Consider the 6 crystals that contain magnesium in the table below, whose band gaps have been obtained from PW91 calculations run in FLEUR. We start from structures that had already been relaxed with PBEsol. Note that the column for the mean atomic mass comes from the formula alone and not from the calculations.

\begin{tabular}{lrrr}
\hline
crystal & structure & mean atomic mass (u) & band gap (eV) \\
\hline
MgCu & P4mm & 43.93 & 0.00 \\
MgAg & CsCl type & 66.09 & 0.00 \\
Mg2ZnO3 & I4/mmm & 27.00 & 2.48 \\
Mg2Cd & antifluorite & 53.67 & 0.00 \\
Mg3ZnO4 & Pm-3m & 25.29 & 2.35 \\
MgO & rock salt & 20.15 & 4.79 \\
\hline
\end{tabular}

Taking the 3 crystals that contain oxygen as one group, we find a mean band gap of 3.21 eV, and for all other crystals 0.00 eV. Broadly speaking, the crystals with a larger band gap are those with a lower mean atomic mass, though the link is a tendency rather than a rule. A case that runs against it is Mg2ZnO3, whose band gap of 2.48 eV exceeds the 2.35 eV of Mg3ZnO4, while its mean atomic mass of 27.00 u is higher than the value for Mg3ZnO4, 25.29 u.